**Computed density, elastic constant C33, volume per atom and elastic constant C11, crystals that contain carbon**

This table holds density, elastic constant C33, volume per atom and elastic constant C11 of 11 crystals that contain carbon, each computed with MACE-MPA-0 using MACE 0.3.16. These calculations do not show whether all of these crystals can be made, and some exist only on paper.

| crystal | structure | density (g/cm³) | C33 (GPa) | volume per atom (Å³) | C11 (GPa) |
|---|---|---|---|---|---|
| Ti2V2WC5 | R-3m | 7.6 | 473.2 | 9.7 | 576.3 |
| AlCuC2O6 | R-3 | 3.6 | 109.3 | 9.7 | 230.9 |
| Ta2V3CN4 | P3m1 | 9.9 | 507.0 | 9.8 | 458.6 |
| Nb2W3C2N3 | P-6m2 | 12.8 | 606.4 | 10.4 | 506.4 |
| Ga4C3 | R-3m | 6.0 | 197.9 | 12.4 | 255.5 |
| TiCrAlC | P-3m1 | 4.6 | 403.4 | 12.4 | 309.9 |
| TaAlWC | R3m | 11.8 | 304.2 | 14.2 | 297.2 |
| PrMn2Ge2C | P4/mmm | 7.5 | 160.9 | 15.0 | 238.6 |
| Si3C | R-3m | 2.7 | 158.0 | 15.0 | 164.4 |
| Si5Ge5C2 | P3m1 | 4.0 | 175.4 | 18.0 | 119.5 |
| Si6SnC | P-42m | 3.3 | 84.7 | 18.8 | 106.9 |

The elastic constant C11 ranges from 106.9 GPa for Si6SnC to 576.3 GPa for Ti2V2WC5. The elastic constant C11 and the elastic constant C33 tend to rise together, with some exceptions. AlCuC2O6 and Si5Ge5C2 run against this: AlCuC2O6 has the higher elastic constant C11 (230.9 GPa against 119.5 GPa), yet its elastic constant C33 is lower, 109.3 GPa against 175.4 GPa. The 3 crystals that contain silicon have a mean elastic constant C11 of 130.3 GPa. The others average 359.2 GPa.